The table below lists the elastic constant C12 and elastic constant C13 of 8 crystals of space group I4_1md, all calculated with PBE in VASP 6.6.1.

```json
[
  {"crystal": "TaSi", "C12 (GPa)": 183.10, "C13 (GPa)": 127.4},
  {"crystal": "TaN", "C12 (GPa)": 157.92, "C13 (GPa)": 149.8},
  {"crystal": "NbN", "C12 (GPa)": 142.75, "C13 (GPa)": 139.6},
  {"crystal": "NbAs", "C12 (GPa)": 140.71, "C13 (GPa)": 110.2},
  {"crystal": "CaMgHN", "C12 (GPa)": 39.39, "C13 (GPa)": 32.9},
  {"crystal": "Ba2O3", "C12 (GPa)": 20.43, "C13 (GPa)": 49.1},
  {"crystal": "Ba2S3", "C12 (GPa)": 3.67, "C13 (GPa)": 27.6},
  {"crystal": "Ba2Te3", "C12 (GPa)": 3.57, "C13 (GPa)": 17.7}
]
```

There is a general tendency for the elastic constant C12 to be higher where the elastic constant C13 is higher. A counterexample is TaN, whose elastic constant C13 (149.8 GPa) is higher than that of TaSi (127.4 GPa) but whose elastic constant C12 (157.92 GPa) is lower than the value for TaSi (183.10 GPa).